The following 11 crystals of 5 elements are shown with formation energy and band gap. The calculations used PBE and were run in CP2K 2026.2. The mean atomic mass needs no calculation. The formula alone fixes it. Some of these crystals exist only on paper. Calculations of this kind do not show which ones can be made.

```
crystal         structure  formation energy (eV/atom)  band gap (eV)  mean atomic mass (u)
Cd3WPb3Sb2O14        P321                       −1.20            2.3                 70.01
Hf2TiSnPb4O12        Imm2                       −2.16            2.3                 77.22
Y3ScGaInN6             Cm                       −1.13            1.0                 48.35
Ge3PbTe2SeS            Pm                       −0.27            0.3                 98.92
LaMnCuIr2As12         P-1                       −0.32            0.0                 90.64
MnFeCo2Ni2Pt2        P4mm                       −0.15            0.0                 92.02
MgZnGa4N4F4         F-43m                       −1.01            0.0                 35.76
Al2GaIn3Sb4As2         Cm                       −0.17            0.0                 92.09
NaScAg2AsP           P321                       −0.57            0.0                 64.93
YCd4SbS2O2         P4/mmm                       −0.76            0.0                 75.64
In3TlCdAs4Se          R3m                       −0.24            0.0                103.99
```

Crystals with a higher formation energy mostly have a higher mean atomic mass too. An exception is MgZnGa4N4F4. It has a higher formation energy than Hf2TiSnPb4O12 (−1.01 eV/atom and −2.16 eV/atom), yet a lower mean atomic mass (35.76 u and 77.22 u). MnFeCo2Ni2Pt2 against Ge3PbTe2SeS is a further exception. For MnFeCo2Ni2Pt2 the formation energy is −0.15 eV/atom, for Ge3PbTe2SeS it is −0.27 eV/atom, so MnFeCo2Ni2Pt2 has the higher formation energy. The mean atomic mass of MnFeCo2Ni2Pt2 is 92.02 u, which is lower than 98.92 u.